### Crystals of space group P4mm: calculated minimum optical phonon frequency and elastic constant C13

Collected here are the minimum optical phonon frequency and elastic constant C13 of 9 crystals of space group P4mm. None of the values is taken from experiment, since each was obtained in a SevenNet-0 calculation with SevenNet.

```
crystal     min. optical phonon at Γ (cm⁻¹)  C13 (GPa)
TiCr2MoC2                             107.2     218.50
Co3Ni3Mo2                             129.4     216.06
TaAlCoNi                              107.0     161.20
CoNiSiGe                              132.7     143.03
Sc2Al3GaN6                             52.1     141.51
TiAlCoCu                              127.0     129.88
Mn2Co3Ni3                             104.0      82.37
SrYCuAgO5                              48.0      67.60
CaTiS3                                 25.5      23.37
```

- A general tendency emerges from the data, in that a higher elastic constant C13 is usually found in crystals with a higher minimum optical phonon frequency.
- One pair that departs from this trend is CoNiSiGe and TiCr2MoC2. Although the minimum optical phonon frequency of CoNiSiGe is higher (132.7 cm⁻¹ compared with 107.2 cm⁻¹), its elastic constant C13 of 143.03 GPa is lower than the 218.50 GPa found for TiCr2MoC2.
- In the results for TiAlCoCu and TaAlCoNi, the expected ordering is broken once more, as the elastic constant C13 of TiAlCoCu, 129.88 GPa, is lower than the 161.20 GPa of TaAlCoNi, even though TiAlCoCu has the higher minimum optical phonon frequency, with 127.0 cm⁻¹ compared with 107.0 cm⁻¹.
- Of all the crystals listed, TiCr2MoC2 shows the highest elastic constant C13 (218.50 GPa) and CaTiS3 the lowest (23.37 GPa).